# Table of density of states near the Fermi level, density and maximum zone-centre phonon frequency without LO shift for crystals of three elements

The following table collects the calculated density of states near the Fermi level, density and maximum zone-centre phonon frequency without LO shift of 8 crystals of three elements. The calculations were carried out in SIESTA 5.4.2 at the LDA level.

| crystal | DOS within 0.2 eV of the Fermi level (states/eV per atom) | density (g/cm³) | max. phonon at Γ, no LO shift (cm⁻¹) |
|---|---|---|---|
| NbPtRu2 (Heusler) | 1.29 | 13.83 | 154 |
| Fe2CoPd (P4/mmm) | 1.04 | 9.91 | 288 |
| NbSnS4 (P-6m2) | 0.53 | 4.86 | 367 |
| NbVN2 (P-3m1) | 0.44 | 7.57 | 623 |
| Li2InPb (Heusler) | 0.31 | 7.20 | 297 |
| Zn3CuSn2 (Pmm2) | 0.30 | 7.63 | 249 |
| CaCuO2 (P4/mmm) | 0.17 | 5.05 | 641 |
| YSc2N3 (P-3m1) | 0.03 | 5.12 | 628 |

A higher density goes, as a rule, with a lower maximum zone-centre phonon frequency without LO shift. An exception is YSc2N3 compared with NbSnS4. Although YSc2N3 has the higher density, 5.12 g/cm³ against 4.86 g/cm³, its maximum zone-centre phonon frequency without LO shift of 628 cm⁻¹ is higher than the 367 cm⁻¹ of NbSnS4. Although the density of NbVN2 (7.57 g/cm³) is close to that of Zn3CuSn2 (7.63 g/cm³), their maximum zone-centre phonon frequency without LO shift differs markedly: 623 cm⁻¹ against 249 cm⁻¹. With LDA, the calculated volumes tend to fall slightly below the measured values. The densities are correspondingly somewhat too high.